## Table of Fermi velocity and density of states near the Fermi level for crystals of three elements

This entry records Fermi velocity and density of states near the Fermi level of 15 crystals of three elements. The values were calculated with PBE, using FLEUR MaX-R8.1. The structures used here came from an earlier relaxation with PBEsol. Mean atomic masses were taken from the formulas and were not a result of the calculations.

\begin{tabular}{lrrr}
\hline
crystal & mean Fermi velocity (×10⁵ m/s) & DOS within 0.2 eV of the Fermi level (states/eV per atom) & mean atomic mass (u) \\
\hline
NbMoN2 (P-3m1) & 6.147 & 0.38 & 54.2 \\
FeCo2Pd (P-6m2) & 2.510 & 1.09 & 70.0 \\
HfTiSi2 (P4/mmm) & 3.279 & 0.27 & 70.6 \\
Ga2SbCl (R-3m) & 5.584 & 0.46 & 74.2 \\
HfMoN2 (P-3m1) & 3.934 & 0.26 & 75.6 \\
GaAlSb2 (P4/mmm) & 8.489 & 0.54 & 85.1 \\
CrFeSb2 (P-3m1) & 3.171 & 0.77 & 87.8 \\
TaWN2 (P3m1) & 2.566 & 0.78 & 98.2 \\
Ta2CS (R-3m) & 5.667 & 0.33 & 101.5 \\
CuAuSb2 (P-3m1) & 8.099 & 0.42 & 126.0 \\
PtIrSi (half-Heusler) & 10.629 & 0.29 & 138.5 \\
Pb2SbF (P4/mmm) & 5.481 & 0.30 & 138.8 \\
InAuTe2 (P3m1) & 3.284 & 0.24 & 141.7 \\
AuBiTe2 (P3m1) & 4.570 & 0.28 & 165.3 \\
InPt2Ir (P4/mmm) & 4.780 & 0.71 & 174.3 \\
\hline
\end{tabular}

The Fermi velocity ranged from 2.510 ×10⁵ m/s for FeCo2Pd to 10.629 ×10⁵ m/s for PtIrSi. The data gave no sign of a clear link between density of states near the Fermi level and Fermi velocity.